## Computed formation energy and reflectance at 589 nm for crystals that contain palladium

In the following table, 9 crystals that contain palladium are compared by their formation energy and reflectance at 589 nm, as calculated with r2SCAN in VASP 6.6.1.

| crystal | formation energy (eV/atom) | reflectance at 589 nm (%) |
|---|---|---|
| Ta2PdO6 (Cmmm) | -2.367 | 14.06 |
| Ta2PdO6 (P-42_1m) | -2.409 | 25.34 |
| BaPdPb2O4 (I4/mmm) | -1.302 | 29.70 |
| Co2CuPdO4 (P2/m) | -1.097 | 38.01 |
| PdPb3O4 (I4/mmm) | -0.885 | 40.70 |
| Ta2Ni5Pd5 (Pmmm) | -0.240 | 59.56 |
| Nb2Ni5Pd5 (Pmmm) | -0.204 | 62.59 |
| Cu2PdPtO4 (P2/m) | -0.584 | 66.53 |
| V2Ni5Pd5 (Pmmm) | -0.118 | 71.80 |

Values of the reflectance at 589 nm extend from 71.80 % in the case of V2Ni5Pd5 to 14.06 % in the case of Ta2PdO6 (Cmmm). Crystals with a higher reflectance at 589 nm generally have a higher formation energy as well. Compared with Ta2PdO6 (Cmmm), Ta2PdO6 (P-42_1m) has a higher reflectance at 589 nm (25.34 % versus 14.06 %) but a lower formation energy (-2.409 eV/atom versus -2.367 eV/atom), contrary to the general pattern. Taken as a group, the 6 crystals that contain oxygen average 35.72 % in reflectance at 589 nm. The others average 64.65 %.